We calculate elastic constant C44, minimum optical phonon frequency and elastic constant C13 for 8 crystals that contain copper with PET-OMat-S, running UPET, and list the results below.

| crystal | structure | C44 (GPa) | min. optical phonon at Γ (cm⁻¹) | C13 (GPa) |
|---|---|---|---|---|
| Co2Ni3Cu3 | P-4m2 | 105.17 | 134.6 | 150 |
| Al5Cu3Pt2 | P4/mmm | 72.96 | 53.3 | 126 |
| TiCoCuAg | P4mm | 62.80 | 120.8 | 112 |
| CuAgN | P6_3/mmc | 7.10 | 37.6 | 69 |
| CoCu5Sn6 | P-3m1 | 43.66 | 46.4 | 52 |
| Ba2CuMoSe6 | I4/m | 7.68 | −61.1 | 26 |
| In2CuAg | P-6m2 | 16.96 | 44.8 | 25 |
| KNbCuN2 | P-4m2 | 4.16 | 64.9 | 20 |

We see a general tendency for a higher elastic constant C44 to go with a higher elastic constant C13. Not every pair follows the pattern. For In2CuAg and CuAgN, the elastic constants C44 are 16.96 GPa and 7.10 GPa, so In2CuAg has the higher elastic constant C44, yet the elastic constants C13 are 25 GPa and 69 GPa, and the elastic constant C13 of In2CuAg is the lower one.

We write imaginary phonon frequencies as negative values in the table. A structure with one of them is not stable in this form.